What follows is a table of 7 films with (11-20) faces that contain sulfur together with their electron affinity, ionisation energy and mean nearest-neighbour distance, each value calculated with LDA in Quantum ESPRESSO.

```
crystal             crystal structure   film  electron affinity (eV)  ionisation energy (eV)  mean nearest-neighbour distance (Å)
ZnS(11-20)                        R3m  3.7 Å                    3.38                    6.37                                 2.21
MgZn3CdS5(11-20)                  R3m  3.8 Å                    3.80                    6.29                                 2.25
Zn5Se2S3(11-20)                   R3m  7.6 Å                    3.80                    6.08                                 2.28
Zn3Cd2Se2S3(11-20)                R3m  7.9 Å                    4.21                    6.18                                 2.32
CdHgSeS(11-20)                   P3m1  4.2 Å                    4.15                    5.88                                 2.45
Hg3TeS2(11-20)                   P3m1  8.5 Å                    4.80                    5.39                                 2.51
Cd5Te4S(11-20)                    R3m  8.9 Å                    4.19                    5.52                                 2.66
```

Looking at the electron affinity column, Hg3TeS2(11-20) stands at the top with 4.80 eV, whereas ZnS(11-20), at 3.38 eV, has the smallest electron affinity of the table. For most pairs of crystals in the table, the one whose mean nearest-neighbour distance is larger also has the larger electron affinity.

A counterexample appears with CdHgSeS(11-20) and Zn3Cd2Se2S3(11-20): with 2.45 Å against 2.32 Å, CdHgSeS(11-20) has the larger mean nearest-neighbour distance, and still its electron affinity is smaller, at 4.15 eV compared with 4.21 eV. Averaged over the 4 crystals that contain zinc, the electron affinity is 3.80 eV. For the rest of the table the mean is 4.38 eV.